**Table of effective electron mass and mean nearest-neighbour distance, single layers**

The table lists the effective electron mass and mean nearest-neighbour distance of 7 single layers. All values were calculated with PBEsol in Quantum ESPRESSO.

```
crystal   electron mass (mₑ)  mean nearest-neighbour distance (Å)
ScBiTe2S                0.14                                 2.86
In2BrCl                 0.30                                 2.88
WTe2                    0.31                                 2.72
AgBiCl4                 0.54                                 2.69
MoTe2                   0.57                                 2.71
ZnSn3O4                 0.68                                 2.08
ScAlO3                  0.71                                 1.90
```

A larger effective electron mass usually goes with a smaller mean nearest-neighbour distance in this table. Compare In2BrCl and ScBiTe2S. In2BrCl has the larger effective electron mass, 0.30 mₑ against 0.14 mₑ. Its mean nearest-neighbour distance, 2.88 Å, is still larger than the 2.86 Å of ScBiTe2S.